The table below collects the density of states near the Fermi level and change in volume per atom of 14 point defects in crystals that contain silicon, all of which were calculated at the PBE level with VASP 6.6.1.

```
crystal    crystal structure                                              defect  DOS within 0.4 eV of the Fermi level (states/eV per atom)  change in volume (%)
SrZnPdSi2              I-4m2                          Cu-doped, cell of 25 atoms                                                        0.3                −0.587
WSi2                  I4/mmm                                              25% As                                                        0.3                 4.461
YbScSi2                 Amm2  6.25% Ga, +0.75% biaxial strain in the (100) plane                                                        0.6                 0.433
CaMnSi                P4/nmm                          Ge-doped, cell of 24 atoms                                                        0.7                 0.337
Si7Ge                     R3                          Ga-doped, cell of 32 atoms                                                        0.1                −0.165
TiSi                    Pnma                                            6.25% Ta                                                        0.4                 0.135
TiTa2WSi4               Pmm2                          Nb-doped, cell of 32 atoms                                                        0.5                 0.122
CoNi3Si8               Pm-3m                          Ge-doped, cell of 24 atoms                                                        0.2                 1.163
HfNi2Si2              I4/mmm     25% Ga, −1.6% biaxial strain in the (001) plane                                                        0.6                 1.855
Si9GeC2                 P3m1                                            11.1% As                                                        0.2                 0.261
FeNiSi4                 R-3m                          Cr-doped, cell of 24 atoms                                                        0.4                 1.202
MoSiC2                  P3m1                          Fe-doped, cell of 32 atoms                                                        0.4                −1.653
LaPt2Si2              P4/nmm                                              25% Pd                                                        0.5                 0.027
ZrTiSi2               P2_1/m     6.25% Zn, +1% biaxial strain in the (100) plane                                                        0.4                 0.369
```

No consistent connection between the change in volume per atom and the density of states near the Fermi level emerges from these data. At one end of the range of changes in volume per atom stands WSi2 with 25% As with 4.461 %, at the other Fe-doped MoSiC2 with −1.653 %.